# Calculated work function and density of states near the Fermi level for films that contain molybdenum

Listed here are 8 films that contain molybdenum and their work function and density of states near the Fermi level, each value calculated by SIESTA with PBE. All structures had been relaxed with LDA before these calculations.

| crystal | crystal structure | film | work function (eV) | DOS within 0.2 eV of the Fermi level (states/eV per atom) |
|---|---|---|---|---|
| TiTaWMo(010) | Cmm2 | 4.5 Å | 4.300 | 1.029 |
| TiTaNbMo3(010) | Cmm2 | 9.1 Å | 4.208 | 1.006 |
| Ti3Mo2Si5(010) | – | 10 Å, Mo at the surface | 4.017 | 0.884 |
| Nb2W3Mo2(100) | C2/m | 14.8 Å | 3.365 | 0.694 |
| NbMo5(010) | Cmmm | 13.3 Å | 4.202 | 0.693 |
| TiMoN2(11-20) | P-6m2 | 8.6 Å | 3.697 | 0.655 |
| Nb2W2Mo(100) | C2/m | 12.9 Å | 3.104 | 0.610 |
| WMoN2(11-20) | P6_3/mmc | 4.2 Å | 3.761 | 0.454 |

- On the whole, work function follows density of states near the Fermi level: the higher the density of states near the Fermi level, the larger the work function, with exceptions.
- One exception: the density of states near the Fermi level of Nb2W3Mo2(100) is higher than that of WMoN2(11-20), 0.694 states/eV per atom against 0.454 states/eV per atom, yet its work function, 3.365 eV, is smaller than 3.761 eV.
- For the 4 crystals that contain titanium, mean density of states near the Fermi level is 0.893 states/eV per atom. For all others it is 0.613 states/eV per atom.
- Density of states near the Fermi level is almost the same for Nb2W3Mo2(100) and NbMo5(010), 0.694 states/eV per atom and 0.693 states/eV per atom, while work function differs clearly: 3.365 eV against 4.202 eV.
- The density of states near the Fermi level of TiTaWMo(010), 1.029 states/eV per atom, is the highest in the table. That of WMoN2(11-20), 0.454 states/eV per atom, is the lowest.